### Computed distance to the site's neighbours, change in volume per atom and substitution energy for point defects in crystals that contain tungsten

For 13 point defects in crystals that contain tungsten, the distance to the site's neighbours, change in volume per atom and substitution energy given in the table were obtained from MACE-MPA-0 calculations performed with MACE 0.3.16.

```
crystal    crystal structure                      defect  mean distance to neighbours (Å)  change in volume (%)  substitution energy (eV)
TiAl6W                P4/mmm  Fe-doped, cell of 32 atoms                             2.73                 -0.14                     0.110
Ta5W4Mo               P4/mmm  Zr-doped, cell of 40 atoms                             2.84                  0.51                     0.772
WN                   WC type  Ti-doped, cell of 36 atoms                             2.17                 -0.21                    -2.906
WMoSi2Ge2               P4mm   V-doped, cell of 24 atoms                             2.65                 -0.84                    -0.561
Hf2W2C3                 R-3m   P-doped, cell of 28 atoms                             2.40                  2.73                     0.998
HfW2             cubic Laves  Mo-doped, cell of 24 atoms                             2.69                 -0.21                    -0.023
Al5CuWMo              P4/mmm  Ni-doped, cell of 32 atoms                             2.67                 -0.09                     0.102
Co3W                P6_3/mmc  Mo-doped, cell of 24 atoms                             2.55                  0.00                     0.157
Al10WMo                 P312  Ga-doped, cell of 36 atoms                             2.78                  0.10                     0.233
WSi2                  I4/mmm   V-doped, cell of 27 atoms                             2.62                  0.42                     1.385
W3MoSi8                 P2/m  Ge-doped, cell of 24 atoms                             2.65                  0.74                     0.723
WMo2                  I4/mmm  Nb-doped, cell of 27 atoms                             2.76                  0.56                    -0.501
WGe2                  I4/mmm  Sn-doped, cell of 27 atoms                             2.81                  1.47                     0.952
```

The change in volume per atom is largest for P-doped Hf2W2C3 (2.73 %) and smallest for V-doped WMoSi2Ge2 (-0.84 %). Across the table, the change in volume per atom generally follows the substitution energy: where the substitution energy is higher, the change in volume per atom is usually larger too. Not all pairs follow the trend. For Mo-doped Co3W, the substitution energy is higher than for Nb-doped WMo2 (0.157 eV against -0.501 eV), while the change in volume per atom of Mo-doped Co3W (0.00 %) is smaller than that of Nb-doped WMo2 (0.56 %).